Calculations with PBEsol in the unnamed code provided the distance to the site's neighbours, density of states near the Fermi level and substitution energy for the 14 tin-doped crystals in the following table.

| crystal | crystal structure | defect | mean distance to neighbours (Å) | DOS within 0.4 eV of the Fermi level (states/eV per atom) | substitution energy (eV) |
|---|---|---|---|---|---|
| Si4GeC3 | Amm2 | Sn-doped, cell of 32 atoms | 2.417 | 0.125 | 2.1 |
| CuAsS | Pnma | Sn-doped, cell of 48 atoms | 2.583 | 0.154 | −0.2 |
| HfWN2 | P-6m2 | Sn-doped, cell of 36 atoms | 2.271 | 0.175 | 3.9 |
| Al3Pt2 | P-3m1 | Sn-doped, −0.8% biaxial strain in the (0001) plane, cell of 45 atoms | 2.869 | 0.178 | 1.3 |
| Al5NiCu2Ag2 | Cm | Sn-doped, cell of 30 atoms | 2.703 | 0.249 | 0.7 |
| HfSi2 | Cmcm | Sn-doped, cell of 30 atoms | 2.775 | 0.269 | 0.9 |
| Mg2AlIn | P2/m | Sn-doped, cell of 32 atoms | 3.181 | 0.414 | −0.5 |
| TiSi | Pnma | Sn-doped, cell of 32 atoms | 2.684 | 0.416 | 1.9 |
| Sc2BiP | P6_3/mmc | Sn-doped, cell of 32 atoms | 3.035 | 0.607 | 0.1 |
| Hf3Si2 | P4/mbm | Sn-doped, cell of 30 atoms | 2.819 | 0.653 | 1.6 |
| Ga4FeCo3 | P4/mmm | Sn-doped, cell of 32 atoms | 2.537 | 0.675 | 1.0 |
| Y5Si3 | P6_3/mcm | Sn-doped, cell of 32 atoms | 3.229 | 0.684 | 0.0 |
| Ti4Co7Ge6 | Im-3m | Sn-doped, cell of 34 atoms | 2.499 | 0.780 | 1.2 |
| FeBi2 | I4/mcm | Sn-doped, cell of 24 atoms | 3.312 | 0.910 | −0.4 |

Among these crystals, the largest distance to the site's neighbours belongs to Sn-doped FeBi2, at 3.312 Å, and the smallest to Sn-doped HfWN2, at 2.271 Å. On the whole, the distance to the site's neighbours runs against the substitution energy, with a higher substitution energy usually accompanied by a smaller distance to the site's neighbours. This does not hold for Sn-doped Al3Pt2 and Sn-doped CuAsS. The substitution energy of Sn-doped Al3Pt2 is higher (1.3 eV against −0.2 eV), while its distance to the site's neighbours is larger (2.869 Å against 2.583 Å). Likewise, the pair of Sn-doped TiSi and Sn-doped Ti4Co7Ge6 does not follow the pattern, since Sn-doped TiSi has the higher substitution energy (1.9 eV against 1.2 eV) while its distance to the site's neighbours (2.684 Å) is larger than that of Sn-doped Ti4Co7Ge6 (2.499 Å).

Only neutral defects are considered. The energies take the pure elements as the source and sink of exchanged atoms.